## Calculated densities of states near the Fermi level for crystals of four elements

The table lists the densities of states near the Fermi level of 7 crystals of four elements, calculated with PBEsol in FLEUR MaX-R8.1. The crystal structures were relaxed beforehand with PBE. The mean atomic mass is not a calculated result. It follows directly from the chemical formula.

```
crystal	mean atomic mass (u)	DOS within 0.2 eV of the Fermi level (states/eV per atom)
YPbPS (P4/mmm)	89.8	0.06
Ni3SnPbS2 (R-3m)	80.9	0.53
ScMn5Sn2C2 (I4/mmm)	58.1	1.05
Ba2TiMoO6 (P4/mmm)	51.4	0.27
AlNiCuPt (F-43m)	86.1	0.51
Li2ScTaRh4 (R-3m)	81.4	0.46
MgCuPCl (Pmm2)	38.6	0.26
```

In this set of crystals, density of states near the Fermi level and mean atomic mass appear to be unrelated. The density of states near the Fermi level is highest for ScMn5Sn2C2 (1.05 states/eV per atom) and lowest for YPbPS (0.06 states/eV per atom).